The following table gives effective electron mass and band gap for 9 crystals of space group Fd-3m, as calculated by GPAW at the GLLB-SC level. Before the property calculations, each structure was relaxed with r2SCAN. Mean atomic mass is derived from the formula, not from the calculations.

```
crystal   electron mass (mₑ)  mean atomic mass (u)  band gap (eV)
TiO2                    1.16                  26.6           5.71
SiO2                    0.63                  20.0          10.15
GeO2                    0.38                  34.9           5.58
Hf3N4                   0.36                  84.5           2.44
SnO2                    0.33                  50.2           4.58
In2Ge2O7                0.25                  44.3           3.31
In2Sn2O7                0.23                  52.6           2.12
Ge3N4                   0.21                  39.1           3.52
Sn3N4                   0.12                  58.9           1.40
```

The data show a general tendency for band gap to increase as effective electron mass increases. The tendency does not hold for Hf3N4 compared with Ge3N4. Although Hf3N4 has the larger effective electron mass (0.36 mₑ, against 0.21 mₑ for Ge3N4), its band gap of 2.44 eV is smaller than the 3.52 eV of Ge3N4. Among the crystals listed, effective electron mass is largest for TiO2 and smallest for Sn3N4, with 1.16 mₑ and 0.12 mₑ respectively.